Below are the density and maximum zone-centre phonon frequency without LO shift of 13 crystals that contain niobium. All values were calculated with PBE using SIESTA.

```json
[
  {"crystal": "TiNb2N3 (P-6m2)", "density (g/cm³)": 7.2, "max. phonon at Γ, no LO shift (cm⁻¹)": 607.1},
  {"crystal": "NbAlO4 (Cmmm)", "density (g/cm³)": 4.8, "max. phonon at Γ, no LO shift (cm⁻¹)": 806.4},
  {"crystal": "NbW (Cmmm)", "density (g/cm³)": 13.5, "max. phonon at Γ, no LO shift (cm⁻¹)": 227.7},
  {"crystal": "Nb3Si (Cu3Au type)", "density (g/cm³)": 7.5, "max. phonon at Γ, no LO shift (cm⁻¹)": 267.6},
  {"crystal": "NbInO4 (Cmmm)", "density (g/cm³)": 5.8, "max. phonon at Γ, no LO shift (cm⁻¹)": 756.0},
  {"crystal": "Sr2LaNbO6 (P4/mmm)", "density (g/cm³)": 5.1, "max. phonon at Γ, no LO shift (cm⁻¹)": 770.7},
  {"crystal": "NbAlCoRu (P4mm)", "density (g/cm³)": 8.2, "max. phonon at Γ, no LO shift (cm⁻¹)": 369.9},
  {"crystal": "NbC (WC type)", "density (g/cm³)": 7.5, "max. phonon at Γ, no LO shift (cm⁻¹)": 484.7},
  {"crystal": "NbNiSi (half-Heusler)", "density (g/cm³)": 6.5, "max. phonon at Γ, no LO shift (cm⁻¹)": 304.3},
  {"crystal": "Ba2LaNbO6 (C2/m)", "density (g/cm³)": 6.1, "max. phonon at Γ, no LO shift (cm⁻¹)": 732.3},
  {"crystal": "ScNbFe2Mo2 (Imm2)", "density (g/cm³)": 7.9, "max. phonon at Γ, no LO shift (cm⁻¹)": 348.5},
  {"crystal": "NbTlO4 (Cmmm)", "density (g/cm³)": 7.2, "max. phonon at Γ, no LO shift (cm⁻¹)": 715.0},
  {"crystal": "NbGaO4 (Cmmm)", "density (g/cm³)": 5.5, "max. phonon at Γ, no LO shift (cm⁻¹)": 775.0}
]
```

In most cases, the crystals whose density is higher have a lower maximum zone-centre phonon frequency without LO shift. Compared with NbNiSi, NbC has the higher density (7.5 g/cm³ against 6.5 g/cm³), yet its maximum zone-centre phonon frequency without LO shift, at 484.7 cm⁻¹ against 304.3 cm⁻¹, is higher. The comparison of NbAlCoRu with Nb3Si gives one more exception. Here NbAlCoRu shows the higher density, 8.2 g/cm³ against 7.5 g/cm³, whereas its maximum zone-centre phonon frequency without LO shift of 369.9 cm⁻¹ is higher than the value of 267.6 cm⁻¹ for Nb3Si. Maximum zone-centre phonon frequency without LO shift ranges from 227.7 cm⁻¹ for NbW to 806.4 cm⁻¹ for NbAlO4. Maximum zone-centre phonon frequency without LO shift averages 759.2 cm⁻¹ among the 6 crystals that contain oxygen and 372.8 cm⁻¹ among the others. Maximum zone-centre phonon frequency without LO shift falls at each step along NbAlO4 806.4 cm⁻¹, NbGaO4 775.0 cm⁻¹, NbInO4 756.0 cm⁻¹, NbTlO4 715.0 cm⁻¹, where one element moves down its group.